### Calculated effective hole mass, minimum direct gap and effective electron mass of crystals of space group P3m1

The following table contains calculated effective hole mass, minimum direct gap and effective electron mass for 6 crystals of space group P3m1. The calculations used PBEsol+D3(BJ) as implemented in SIESTA. The crystal structures were relaxed beforehand with PBE+D3(BJ), a different method from the one used for these values. Values of the mean atomic mass were not calculated but follow from the composition stated in the formula.

| crystal | hole mass (mₑ) | minimum direct gap (eV) | electron mass (mₑ) | mean atomic mass (u) |
|---|---|---|---|---|
| Al4Te2SeS | 0.36 | 1.33 | 0.4 | 59.27 |
| CuI | 0.62 | 1.86 | 0.2 | 95.22 |
| Ga4Se3S | 0.23 | 0.85 | 0.1 | 68.48 |
| Ga4Te2SeS | 0.19 | 0.43 | 0.1 | 80.64 |
| Ga4TeSe3 | 0.13 | 0.40 | 0.1 | 80.43 |
| Ga3InTeSe3 | 0.12 | 0.33 | 0.1 | 86.06 |

Without exception, the crystals stand in the same order whether arranged by effective hole mass or by minimum direct gap. Of the crystals listed, CuI has the largest minimum direct gap (1.86 eV) and Ga3InTeSe3 the smallest (0.33 eV).